## The density of states near the Fermi level and work function of films with (110) faces

This section turns to 8 films with (110) faces, whose density of states near the Fermi level and work function were computed with r2SCAN as implemented in GPAW and are listed in the table that follows. Before these calculations were carried out, the crystal structures had been relaxed with a different method, PBE.

| crystal | crystal structure | film | DOS within 0.2 eV of the Fermi level (states/eV per atom) | work function (eV) |
|---|---|---|---|---|
| Al3NiAg2(110) | P4/mmm | 8.4 Å | 0.32 | 4.64 |
| InSe(110) | rock salt | 8.4 Å | 0.18 | 4.47 |
| TaAlRu2(110) | P4/mmm | 8.8 Å | 0.54 | 4.72 |
| TiSi2(110) | Cmcm | 10.3 Å | 0.40 | 3.36 |
| V(110) | bcc | 12.7 Å | 1.60 | 4.84 |
| TiAl(110) | P4/mmm | 12.0 Å | 0.84 | 4.14 |
| AlCu(110) | – | 10 Å, Al at the surface | 0.30 | 4.51 |
| TiVSi4(110) | F222 | 8.1 Å | 0.61 | 4.14 |

No clear relation between the work function and the density of states near the Fermi level emerges from these results. Taken as a group, the 3 crystals that contain titanium show a mean work function of 3.88 eV, compared with 4.64 eV for the others.